### Results for point defects in crystals that contain selenium, defect formation energy and gap between filled and empty levels

For 17 point defects in crystals that contain selenium, the defect formation energy and gap between filled and empty levels were computed with PBE+D3(BJ) in GPAW 26.7.0. The table shows them.

| crystal | crystal structure | defect | defect formation energy (eV) | gap between filled and empty levels (eV) |
|---|---|---|---|---|
| Mo2SeS3 | P3m1 | S-on-Se antisite, cell of 24 atoms | -0.563 | 0.718 |
| W2Mo2Se7S | Cm | S-on-Se antisite (site 5 of 7), cell of 24 atoms | -0.507 | 0.784 |
| WMoSe2S2 | Cm | Mo-on-W antisite (next to 2 S and 4 Se), cell of 24 atoms | -0.322 | 0.733 |
| WSe2 | P6_3/mmc | O interstitial, cell of 25 atoms | -0.066 | 0.772 |
| GaInSeS | P3m1 | Se-on-S antisite (next to 3 In), cell of 32 atoms | 0.325 | 0.515 |
| Sb4Te5Se | Pm | Se-on-Sb antisite (site 2 of 4), cell of 30 atoms | 1.052 | 0.000 |
| TiSn2Se5S | P3m1 | S vacancy, cell of 35 atoms | 1.645 | 0.168 |
| Ga3InTe2Se2 | P3m1 | In-on-Te antisite (next to 3 Ga), cell of 32 atoms | 1.880 | 0.000 |
| InSe | P-6m2 | In interstitial, +2% biaxial strain in the (0001) plane, cell of 33 atoms | 2.479 | 0.000 |
| SnSe2 | CdI2 type | Sn-on-Se antisite, cell of 27 atoms | 2.532 | 0.000 |
| Mo2TeSe2S | P3m1 | Te interstitial, cell of 25 atoms | 3.533 | 0.000 |
| Hf2Se3S | P3m1 | Se vacancy (site 1 of 6), cell of 35 atoms | 3.543 | 0.000 |
| WSeS | P-3m1 | S vacancy, cell of 23 atoms | 3.700 | 0.444 |
| WMoTeSe3 | P3m1 | Se-on-W antisite (next to 6 Se), cell of 36 atoms | 4.247 | 0.000 |
| WMoSe3S | P3m1 | Se-on-W antisite, cell of 24 atoms | 5.245 | 0.000 |
| W2SeS3 | Pmn2_1 | W vacancy (next to 3 S and 3 Se), cell of 23 atoms | 5.258 | 0.046 |
| Hf2TeSe3 | P2_1/m | Hf vacancy (next to 6 Se), cell of 23 atoms | 6.129 | 0.000 |

There is a tendency for the defect formation energy to be lower in crystals whose gap between filled and empty levels is larger. The S vacancy in WSeS and the Se-on-Sb antisite in Sb4Te5Se go against this. The gap between filled and empty levels of the S vacancy in WSeS is larger (0.444 eV against 0.000 eV), but its defect formation energy is higher (3.700 eV against 1.052 eV). The defect formation energy is highest for the Hf vacancy in Hf2TeSe3 (6.129 eV) and lowest for the S-on-Se antisite in Mo2SeS3 (-0.563 eV). All defects here are neutral. Their energies refer to atoms exchanged with the pure elements.